Crystals of space group P4/mmm: formation energy, Fermi velocity and mean nearest-neighbour distance

The table below lists the formation energy, Fermi velocity and mean nearest-neighbour distance of 8 crystals of space group P4/mmm. All values were calculated with MS2 in VASP.

| crystal | formation energy (eV/atom) | mean Fermi velocity (×10⁵ m/s) | mean nearest-neighbour distance (Å) |
|---|---|---|---|
| ZnPd | -0.578 | 10.67 | 2.623 |
| Ag3Au | -0.032 | 11.71 | 2.862 |
| Co2AgIr | 0.210 | 4.32 | 2.648 |
| ZnPt | -0.570 | 11.81 | 2.653 |
| ZnNi | -0.239 | 7.19 | 2.479 |
| TaW2Mo | -0.073 | 8.05 | 2.747 |
| HfTaCN | -1.167 | 9.17 | 2.231 |
| ZrHfCN | -1.456 | 8.90 | 2.294 |

In this table, a larger mean nearest-neighbour distance mostly comes with a higher formation energy. We should read this as a tendency, since not every pair of crystals follows it. TaW2Mo does not follow this pattern. Its mean nearest-neighbour distance of 2.747 Å is larger than the 2.648 Å of Co2AgIr, yet its formation energy, -0.073 eV/atom, is lower than that of Co2AgIr (0.210 eV/atom). Among these crystals, the mean nearest-neighbour distance is largest for Ag3Au, where it reaches 2.862 Å. It is smallest for HfTaCN, at 2.231 Å.